Distance to the site's neighbours and change in volume per atom of copper-doped crystals: calculated values

The distance to the site's neighbours and change in volume per atom of 10 copper-doped crystals have been calculated with HSEsol, using the unnamed code. The results are collected in the following table.

| crystal | crystal structure | defect | mean distance to neighbours (Å) | change in volume (%) |
|---|---|---|---|---|
| Ag3Au | I4/mmm | Cu-doped, cell of 32 atoms | 2.834 | -0.84 |
| In2Ag | I4/mcm | Cu-doped, cell of 24 atoms | 2.832 | -1.42 |
| Nb3Pt | Pm-3n | Cu-doped, cell of 32 atoms | 2.814 | -0.45 |
| V3Co | Pm-3n | Cu-doped, cell of 32 atoms | 2.582 | 0.60 |
| AlRu | CsCl type | Cu-doped, cell of 32 atoms | 2.527 | -0.37 |
| Ba3Zn2Au2P4 | P-3m1 | Cu-doped, cell of 44 atoms | 2.526 | -0.42 |
| AlCo2Si2 | P-3m1 | Cu-doped, cell of 30 atoms | 2.484 | 1.15 |
| Pd2Si | P-62m | Cu-doped, cell of 27 atoms | 2.431 | -0.69 |
| FeCo2Si | Heusler | Cu-doped, cell of 32 atoms | 2.429 | 0.39 |
| BiFeO3 | R3c | Cu-doped, cell of 40 atoms | 1.986 | -0.97 |

Of all entries, Cu-doped Ag3Au has the largest distance to the site's neighbours, at 2.834 Å, while Cu-doped BiFeO3 has the smallest, at 1.986 Å. In this set, the distance to the site's neighbours and the change in volume per atom appear to be unrelated.